The table lists the effective hole mass and effective electron mass of 11 crystals that contain aluminium, calculated with r2SCAN+D3(BJ) in VASP. These calculations use structures that had already been relaxed with r2SCAN. Unlike the other columns, the mean atomic mass comes from the formula alone and was not calculated.

```json
[
  {"crystal": "AlGaInSbAs2", "structure": "C2", "hole mass (mₑ)": 0.114, "electron mass (mₑ)": 0.05, "mean atomic mass (u)": 81},
  {"crystal": "AlGa5Sb2As4", "structure": "P1", "hole mass (mₑ)": 0.115, "electron mass (mₑ)": 0.05, "mean atomic mass (u)": 77},
  {"crystal": "AlGaInAs3", "structure": "Pm", "hole mass (mₑ)": 0.149, "electron mass (mₑ)": 0.07, "mean atomic mass (u)": 73},
  {"crystal": "Al2Ga3InAs6", "structure": "Pm", "hole mass (mₑ)": 0.163, "electron mass (mₑ)": 0.08, "mean atomic mass (u)": 69},
  {"crystal": "AlGa2As3", "structure": "Pm", "hole mass (mₑ)": 0.168, "electron mass (mₑ)": 0.08, "mean atomic mass (u)": 65},
  {"crystal": "Al3Ga3Sb2As4", "structure": "Cm", "hole mass (mₑ)": 0.174, "electron mass (mₑ)": 0.10, "mean atomic mass (u)": 69},
  {"crystal": "Al5Sb3As2", "structure": "R3m", "hole mass (mₑ)": 0.234, "electron mass (mₑ)": 0.13, "mean atomic mass (u)": 65},
  {"crystal": "Al7Sb2P5", "structure": "R3m", "hole mass (mₑ)": 0.283, "electron mass (mₑ)": 0.34, "mean atomic mass (u)": 42},
  {"crystal": "Al5As4P", "structure": "R3m", "hole mass (mₑ)": 0.307, "electron mass (mₑ)": 0.32, "mean atomic mass (u)": 47},
  {"crystal": "Al2AsP", "structure": "R3m", "hole mass (mₑ)": 0.309, "electron mass (mₑ)": 0.32, "mean atomic mass (u)": 40},
  {"crystal": "Al2In2SbAs2P", "structure": "P1", "hole mass (mₑ)": 0.398, "electron mass (mₑ)": 0.11, "mean atomic mass (u)": 73}
]
```

Among the crystals, 4 contain phosphorus. Their mean effective electron mass is 0.27 mₑ, while the other crystals have a mean of 0.08 mₑ. The mean atomic mass mostly runs against the effective electron mass: crystals with a larger effective electron mass generally show a lower mean atomic mass. The trend does not hold for Al2In2SbAs2P and AlGa2As3. Although Al2In2SbAs2P has the larger effective electron mass, 0.11 mₑ compared with 0.08 mₑ, its mean atomic mass of 73 u is higher than that of AlGa2As3, 65 u.